Calculated formation energy, density and mean nearest-neighbour distance across crystals that contain vanadium

Here we have 10 crystals that contain vanadium. Their formation energy, density and mean nearest-neighbour distance were computed with LDA, using SIESTA. Unlike the other columns, the mean atomic mass needs no calculation, since the formula fixes it.

| crystal | structure | formation energy (eV/atom) | density (g/cm³) | mean atomic mass (u) | mean nearest-neighbour distance (Å) |
|---|---|---|---|---|---|
| VGaSn2 | R3m | 0.26 | 7.4 | 89.52 | 2.779 |
| VSiGe | P4mm | -0.34 | 6.4 | 50.55 | 2.561 |
| VPt2Te2Se4 | C2/m | -0.33 | 8.6 | 112.47 | 2.542 |
| NbVSe4 | P-6m2 | -0.80 | 6.3 | 76.62 | 2.535 |
| V3ZnCu3Pd | P4mm | -0.04 | 8.7 | 64.41 | 2.523 |
| VPtSi | half-Heusler | -0.43 | 9.7 | 91.37 | 2.481 |
| TaVN2 | P-3m1 | -1.66 | 11.5 | 64.98 | 2.099 |
| Sr2VInO6 | Fm-3m | -2.88 | 5.9 | 43.70 | 2.063 |
| V6SbN2 | P312 | -0.51 | 6.6 | 50.60 | 2.052 |
| VWO5 | I4mm | -2.41 | 4.6 | 44.97 | 1.800 |

As a rule, crystals with a higher formation energy here also have a larger mean nearest-neighbour distance, though not every pair follows it. Look at V3ZnCu3Pd and VSiGe to see that the rule is not strict: V3ZnCu3Pd has a higher formation energy (-0.04 eV/atom against -0.34 eV/atom), but a smaller mean nearest-neighbour distance (2.523 Å against 2.561 Å). Likewise, when we compare VPtSi with NbVSe4, we see a higher formation energy for VPtSi (-0.43 eV/atom vs. -0.80 eV/atom) together with a smaller mean nearest-neighbour distance (2.481 Å vs. 2.535 Å). The highest formation energy in the table belongs to VGaSn2 (0.26 eV/atom), the lowest to Sr2VInO6 (-2.88 eV/atom).